### Summary of band gaps for crystals of space group R-3c that contain oxygen

For 12 crystals of space group R-3c that contain oxygen we calculated the band gaps with HSE06 in the unnamed code. The values are set out in the following table. Before these calculations, all structures had been relaxed using r2SCAN. Mean atomic masses are taken from the formulae rather than from the calculations.

```
crystal  mean atomic mass (u)  band gap (eV)
ScAlO3                     24           5.78
YAlO3                      33           6.75
Ga2O3                      37           4.63
LaAlO3                     43           5.31
Y2O3                       45           6.05
SrNbO3                     46           0.00
LaMnO3                     48           0.00
LaGaO3                     51           5.47
LaInO3                     60           4.45
Zr3O2                      61           0.00
LuInO3                     68           3.17
Zr3O                       72           0.00
```

In the series LaAlO3 5.31 eV, LaGaO3 5.47 eV, LaInO3 4.45 eV, one element is replaced by the next one down its group, but the band gap neither rises nor falls throughout. Crystals whose mean atomic mass is higher mostly show a smaller band gap. Compare LaInO3 with SrNbO3: mean atomic mass 60 u against 46 u, band gap 4.45 eV against 0.00 eV. Here the higher mean atomic mass comes with a larger band gap, contrary to the tendency.